Germanium interstitials: maximum shift of a host atom and defect formation energy

The data set covers 10 germanium interstitials. For each crystal it gives maximum shift of a host atom and defect formation energy, calculated with PBEsol using GPAW 26.7.0.

| crystal | crystal structure | defect | max. shift of a host atom (Å) | defect formation energy (eV) |
|---|---|---|---|---|
| Ge7C | P-3m1 | Ge interstitial, cell of 49 atoms | 2.05 | -0.70 |
| Ba5Ge3 | P4/ncc | Ge interstitial, cell of 33 atoms | 1.10 | 1.52 |
| Ba3Ge4 | Cmmm | Ge interstitial, cell of 29 atoms | 0.52 | 1.70 |
| SiGe2Sn | R3m | Ge interstitial, cell of 29 atoms | 1.57 | 2.20 |
| Si3Ge | R3 | Ge interstitial, cell of 25 atoms | 1.48 | 2.57 |
| Si4GeC3 | P-43m | Ge interstitial, cell of 33 atoms | 1.75 | 2.86 |
| Si14GeSn | P-42m | Ge interstitial, cell of 33 atoms | 0.17 | 2.95 |
| SiGe | P3m1 | Ge interstitial, cell of 33 atoms | 0.21 | 3.07 |
| Si3Ge3N8 | P-6 | Ge interstitial, cell of 29 atoms | 0.08 | 4.92 |
| Si5GeN8 | Pm | Ge interstitial, cell of 29 atoms | 0.24 | 5.22 |

The defect formation energies mostly run against the maximum shifts of a host atom. A crystal with a larger maximum shift of a host atom usually has a lower defect formation energy. The Ge interstitial in Si4GeC3 and the Ge interstitial in Ba5Ge3 are one exception to this. The maximum shift of a host atom of the Ge interstitial in Si4GeC3 is larger (1.75 Å against 1.10 Å). Its defect formation energy is higher (2.86 eV against 1.52 eV). The maximum shift of a host atom ranges from 0.08 Å for the Ge interstitial in Si3Ge3N8 to 2.05 Å for the Ge interstitial in Ge7C. The defects carry no charge. Atoms added or removed are taken from or given to the pure elements.